### Density of states near the Fermi level and outward shift of the neighbours of point defects in crystals that contain gallium

This covers 13 point defects in crystals that contain gallium. For each one the table gives density of states near the Fermi level and outward shift of the neighbours, calculated with r2SCAN in VASP.

```
crystal,crystal structure,defect,DOS within 0.4 eV of the Fermi level (states/eV per atom),mean outward shift of neighbours (Å)
Ga3In2Sb5,R3m,"Sb vacancy (site 1 of 5), cell of 29 atoms",0.151,-0.24
GaIn3Sb4,R3m,"In-on-Sb antisite (site 4 of 4), cell of 32 atoms",0.160,-0.01
Ga6PN5,P3m1,"Ga vacancy (site 6 of 6), cell of 35 atoms",0.196,0.29
Li2Ga,Cmcm,"Li vacancy (8-fold site), cell of 35 atoms",0.251,-0.27
Ga7Pd3,Im-3m,"Ga vacancy (4-fold site), cell of 39 atoms",0.284,0.07
LuGa3,Cu3Au type,"Ga-on-Lu antisite, cell of 32 atoms",0.328,-0.06
GaInTe2,R-3m,"Ga vacancy, cell of 27 atoms",0.355,0.01
GaCuS2,P4/mmm,"Cu-on-S antisite (next to 2 Cu and 4 Ga), cell of 32 atoms",0.365,-0.03
GaIn2Te3,Immm,"Te-on-In antisite, cell of 30 atoms",0.385,0.09
Li2GaRh,F-43m,"Rh-on-Ga antisite, cell of 32 atoms",0.392,0.01
Be2AlGaIr4,R-3m,"Be vacancy, cell of 31 atoms",0.401,0.00
GaSnTe2,P4/mmm,"Ga vacancy, cell of 31 atoms",0.433,0.15
Hf5Ga3,P6_3/mcm,"Hf vacancy (8-fold site), cell of 31 atoms",0.658,-0.07
```

The Hf vacancy in Hf5Ga3 has the highest density of states near the Fermi level, at 0.658 states/eV per atom. The Sb vacancy in Ga3In2Sb5 has the lowest, at 0.151 states/eV per atom. I looked for a relation between density of states near the Fermi level and outward shift of the neighbours. In this table there isn't a clear one.